I computed mean nearest-neighbour distance and minimum direct gap for 11 crystals that contain fluorine with r2SCAN+D3(BJ)-ATM, using the unnamed plane-wave code. The results are in the table. The mean atomic mass follows from the formula alone.

\begin{tabular}{lrrrr}
\hline
crystal & structure & mean nearest-neighbour distance (Å) & mean atomic mass (u) & minimum direct gap (eV) \\
\hline
KF & rock salt & 2.646 & 29.0 & 6.989 \\
Cs2SnF6 & Fm-3m & 2.253 & 55.4 & 6.814 \\
Ba2CuO2F & R-3m & 2.228 & 64.9 & 2.532 \\
Au2BrF & I4\_1md & 2.170 & 123.2 & 1.149 \\
InOF & Fddd & 2.138 & 49.9 & 2.175 \\
InAuF4 & Cmmm & 2.129 & 64.6 & 0.308 \\
ScAuF4 & Cmmm & 2.075 & 53.0 & 1.369 \\
Li2TiF6 & P4\_2/mnm & 1.898 & 19.5 & 5.109 \\
C5F4 & P2\_1/c & 1.339 & 15.1 & 3.260 \\
CF4 & C2/c & 1.324 & 17.6 & 10.524 \\
ZnH10C10N2F4 & P2\_1/c & 1.227 & 11.1 & 3.015 \\
\hline
\end{tabular}

Where the mean nearest-neighbour distance is larger, the mean atomic mass is mostly higher as well. KF and InAuF4 go against this. KF has the larger mean nearest-neighbour distance (2.646 Å against 2.129 Å), yet its mean atomic mass is lower: 29.0 u against 64.6 u. The tendency fails likewise for Cs2SnF6 and Au2BrF. Of the two, Cs2SnF6 has the larger mean nearest-neighbour distance (2.253 Å versus 2.170 Å), but its mean atomic mass is lower, at 55.4 u versus 123.2 u. Compare Au2BrF and InOF: mean nearest-neighbour distance 2.170 Å and 2.138 Å, nearly equal. Mean atomic mass 123.2 u and 49.9 u, clearly apart.